Collected below are the minimum direct gaps of 6 crystals of two elements, obtained from PBE0 calculations carried out with VASP 6.6.1. The structures used here are those obtained from a preceding relaxation with HSE06. The mean atomic mass is not a calculated result. It follows directly from the chemical formula.

```json
[
  {"crystal": "YN", "structure": "rock salt", "mean atomic mass (u)": 51.46, "minimum direct gap (eV)": 2.2},
  {"crystal": "SiO2", "structure": "fluorite", "mean atomic mass (u)": 20.03, "minimum direct gap (eV)": 4.4},
  {"crystal": "CaO", "structure": "rock salt", "mean atomic mass (u)": 28.04, "minimum direct gap (eV)": 6.5},
  {"crystal": "SiO2", "structure": "rutile", "mean atomic mass (u)": 20.03, "minimum direct gap (eV)": 8.5},
  {"crystal": "SiO2", "structure": "C2/m", "mean atomic mass (u)": 20.03, "minimum direct gap (eV)": 8.9},
  {"crystal": "SiO2", "structure": "I4_1/amd", "mean atomic mass (u)": 20.03, "minimum direct gap (eV)": 10.0}
]
```

- Within this set, SiO2 (I4_1/amd) shows the largest minimum direct gap and YN the smallest.
- The table shows a general tendency for the minimum direct gap to decrease with increasing mean atomic mass, even if individual crystals depart from it.
- The tendency is not without exceptions. Thus CaO has a higher mean atomic mass than SiO2 (fluorite) (28.04 u against 20.03 u), yet its minimum direct gap is larger: 6.5 eV compared with 4.4 eV.